The table below lists band gap, density and mean nearest-neighbour distance for 11 crystals that contain indium, all calculated with LDA in SIESTA.

| crystal | band gap (eV) | density (g/cm³) | mean nearest-neighbour distance (Å) |
|---|---|---|---|
| Al2InB3N6 (P3m1) | 0.844 | 4.54 | 1.6648 |
| Al3Ga2InN6 (Cm) | 2.338 | 5.13 | 1.9059 |
| LiIn3O2 (R-3m) | 0.000 | 5.65 | 1.9826 |
| Sc2InN3 (C2/c) | 1.239 | 5.98 | 2.2027 |
| In2W2PC (Amm2) | 0.000 | 10.85 | 2.4086 |
| ZnGaInSe4 (I-4) | 1.080 | 5.58 | 2.4531 |
| Al2InAs3 (I-4m2) | 1.170 | 4.52 | 2.4771 |
| In2AuBiSe2 (I-4m2) | 0.000 | 7.25 | 2.6639 |
| InAlSb2 (P3m1) | 0.469 | 5.12 | 2.6937 |
| Ti3In (P6_3/mmc) | 0.000 | 6.31 | 2.8579 |
| InSb (I-4m2) | 0.000 | 7.41 | 3.0016 |

- The density hardly differs between Al3Ga2InN6 (5.13 g/cm³) and InAlSb2 (5.12 g/cm³), while the band gap clearly does (2.338 eV and 0.469 eV).
- Sorting by density mostly sorts by band gap in reverse: crystals with a higher density generally show a smaller band gap.
- Sc2InN3 and InAlSb2 are a case where it does not hold. Sc2InN3 has 5.98 g/cm³ for density and InAlSb2 has 5.12 g/cm³, yet the band gap of Sc2InN3 is larger, at 1.239 eV against 0.469 eV.
- Crystals that contain nitrogen (3 of them) average 1.474 eV in band gap, compared with 0.340 eV for the remainder.

One thing to remember: with LDA, volumes are usually a bit smaller than measured, and densities a bit higher.